## Exercise on crystals of space group I-4: estimated Vickers hardness and transverse speed of sound

Using MACE at the MACE-MPA-0 level, we computed the estimated Vickers hardness and transverse speed of sound of 16 crystals of space group I-4. The table collects these results.

| crystal | estimated Vickers hardness (GPa) | transverse speed of sound (km/s) |
|---|---|---|
| Si4GeC5 | 22.7 | 6.34 |
| Si4SnC5 | 20.2 | 5.65 |
| Si9Ge | 7.2 | 4.29 |
| SiGe5N8 | 14.4 | 4.27 |
| AlGa4N5 | 15.0 | 4.27 |
| Al5SbP4 | 6.4 | 3.84 |
| Ga4InN5 | 13.0 | 3.73 |
| AlGa4P5 | 6.3 | 3.38 |
| Al4SbAs2P | 5.3 | 3.15 |
| Ga5SbP4 | 6.4 | 3.10 |
| Al4Sb2AsP | 4.9 | 2.94 |
| InB4Sb4P | 4.9 | 2.36 |
| In5SbP4 | 3.8 | 2.29 |
| AlGa4Sb5 | 3.9 | 2.24 |
| Ga4InSb4P | 3.9 | 2.20 |
| In4SbAs2P | 3.0 | 1.96 |

- The transverse speed of sound ranges from 1.96 km/s for In4SbAs2P to 6.34 km/s for Si4GeC5.
- In most cases, the crystal with the higher estimated Vickers hardness also has the higher transverse speed of sound.
- SiGe5N8 and Si9Ge go against this. The estimated Vickers hardness is higher for SiGe5N8 (14.4 GPa) than for Si9Ge (7.2 GPa), whereas the transverse speed of sound of SiGe5N8, 4.27 km/s, is lower than that of Si9Ge, 4.29 km/s.